### Change in volume per atom, density of states near the Fermi level, substitution energy and distance to the site's neighbours of arsenic-doped crystals

All values in the table are calculated. They cover the change in volume per atom, density of states near the Fermi level, substitution energy and distance to the site's neighbours of 6 arsenic-doped crystals and come from r2SCAN+D3(BJ)-ATM runs in the unnamed plane-wave code.

<table>
<tr><th>crystal</th><th>crystal structure</th><th>defect</th><th>change in volume (%)</th><th>DOS within 0.4 eV of the Fermi level (states/eV per atom)</th><th>substitution energy (eV)</th><th>mean distance to neighbours (Å)</th></tr>
<tr><td>PdBi2</td><td>I4/mmm</td><td>As-doped, −1.2% biaxial strain in the (001) plane, cell of 27 atoms</td><td>-0.88</td><td>0.392</td><td>0.2</td><td>3.345</td></tr>
<tr><td>PdPtSi2</td><td>P2_1/m</td><td>As-doped, −3% biaxial strain in the (010) plane, cell of 32 atoms</td><td>0.83</td><td>0.231</td><td>1.0</td><td>2.645</td></tr>
<tr><td>NbS2</td><td>CdI2 type</td><td>As-doped, cell of 27 atoms</td><td>0.14</td><td>0.517</td><td>1.7</td><td>2.584</td></tr>
<tr><td>NbSiC2</td><td>P6_3mc</td><td>As-doped, cell of 32 atoms</td><td>2.98</td><td>0.378</td><td>1.3</td><td>2.427</td></tr>
<tr><td>TaSiC2</td><td>P3m1</td><td>As-doped, cell of 48 atoms</td><td>2.61</td><td>0.142</td><td>1.6</td><td>2.233</td></tr>
<tr><td>RuO2</td><td>P4_2/mnm</td><td>As-doped, cell of 24 atoms</td><td>-1.07</td><td>0.541</td><td>0.0</td><td>1.880</td></tr>
</table>

Of these crystals, As-doped RuO2 has the highest density of states near the Fermi level, at 0.541 states/eV per atom, whilst As-doped TaSiC2 has the lowest density of states near the Fermi level, at 0.142 states/eV per atom. Crystals with a larger change in volume per atom tend to have a lower density of states near the Fermi level. The tendency does not hold for As-doped NbS2 against As-doped PdBi2: the change in volume per atom is larger for As-doped NbS2 (0.14 % against -0.88 %), whereas its density of states near the Fermi level is higher (0.517 states/eV per atom against 0.392 states/eV per atom). The 3 crystals that contain silicon have a mean density of states near the Fermi level of 0.250 states/eV per atom, against 0.483 states/eV per atom for the rest. Only neutral defects are considered, and atoms are exchanged with the pure elements.